## Chlorine-doped crystals and their computed change in volume per atom and substitution energy

The values of change in volume per atom and substitution energy below were calculated, not measured. They cover 10 chlorine-doped crystals and were obtained with SevenNet-l3i5 in SevenNet 0.13.0.

| crystal | crystal structure | defect | change in volume (%) | substitution energy (eV) |
|---|---|---|---|---|
| LuGaIn2O6 | R3 | Cl-doped, cell of 40 atoms | 2.93 | 2.754 |
| MgSn2PbO6 | R3 | Cl-doped, cell of 30 atoms | 5.51 | 2.219 |
| Sc2GaInO6 | Cm | Cl-doped, cell of 30 atoms | 5.31 | 2.124 |
| TiO2 | C2 | Cl-doped, cell of 24 atoms | 0.57 | 2.043 |
| CdO | rock salt | Cl-doped, cell of 32 atoms | 3.27 | 1.752 |
| MgZnS2 | P-4m2 | Cl-doped, +1.5% biaxial strain in the (001) plane, cell of 32 atoms | 1.05 | 0.149 |
| Li2Se | antifluorite | Cl-doped, cell of 48 atoms | -0.48 | -0.169 |
| Mg2SeS | P3m1 | Cl-doped, cell of 32 atoms | -0.24 | -0.351 |
| Pb4Se3S | P4/mmm | Cl-doped, cell of 32 atoms | 0.66 | -0.652 |
| CsO | Immm | Cl-doped, cell of 32 atoms | 9.23 | -1.039 |

In these data, the substitution energy does not follow the change in volume per atom in any clear way. Averaged over the 6 crystals that contain oxygen, the change in volume per atom is 4.47 %. The remaining crystals give 0.25 %. The defect energies refer to the pure elements as the source and sink of atoms. The defects carry no charge.